The table lists 11 crystals of the WC type with their density of states near the Fermi level and lattice parameter a, calculated with WC in Quantum ESPRESSO.

| crystal | DOS within 0.2 eV of the Fermi level (states/eV per atom) | a (Å) |
|---|---|---|
| PtMo | 0.76 | 2.78 |
| WN | 0.51 | 2.85 |
| MoN | 0.53 | 2.85 |
| MoC | 0.21 | 2.90 |
| NbN | 0.12 | 2.94 |
| MgHf | 0.66 | 3.01 |
| HfV | 1.33 | 3.06 |
| ZrHf | 0.91 | 3.17 |
| WP | 0.38 | 3.22 |
| MoP | 0.39 | 3.22 |
| MoSb | 0.49 | 3.54 |

MoSb has the largest lattice parameter a (3.54 Å) and PtMo the smallest lattice parameter a (2.78 Å). In this set, the density of states near the Fermi level and the lattice parameter a appear unrelated. Mean lattice parameter a: 2.88 Å for the 3 crystals that contain nitrogen, 3.11 Å for all others.